**Table of degree of spin polarisation near the Fermi level, maximum atomic spin moment, density of states near the Fermi level and Fermi velocity, crystals of the Cu3Au type**

This entry records calculated degree of spin polarisation near the Fermi level, maximum atomic spin moment, density of states near the Fermi level and Fermi velocity for 6 crystals of the Cu3Au type. All values were obtained with PBE as implemented in FLEUR. The structures used here are those obtained from a relaxation with LDA.

| crystal | degree of spin polarisation (%) | max. spin moment of an atom (μB) | DOS within 0.2 eV of the Fermi level (states/eV per atom) | mean Fermi velocity (×10⁵ m/s) |
|---|---|---|---|---|
| Ce3In | 32 | 0.6 | 3.0 | 1.403 |
| Ce3Sn | 32 | 0.6 | 2.8 | 1.583 |
| MnZn3 | 5 | 2.1 | 0.5 | 4.383 |
| FeNi3 | 58 | 2.8 | 0.7 | 3.025 |
| MnNi3 | 15 | 2.9 | 1.1 | 2.425 |
| MnPd3 | 2 | 3.7 | 1.0 | 3.326 |

The Fermi velocity and the density of states near the Fermi level tend to move in opposite directions: where the Fermi velocity is higher, the density of states near the Fermi level is mostly lower. Comparing MnPd3 with FeNi3 gives a counterexample. The Fermi velocity is higher for MnPd3 (3.326 ×10⁵ m/s against 3.025 ×10⁵ m/s), while the density of states near the Fermi level is higher (1.0 states/eV per atom against 0.7 states/eV per atom). For the 3 entries that contain manganese, the density of states near the Fermi level averages 0.9 states/eV per atom. The remaining entries average 2.2 states/eV per atom. Ce3In shows the highest density of states near the Fermi level, 3.0 states/eV per atom, whereas MnZn3 shows the lowest, 0.5 states/eV per atom.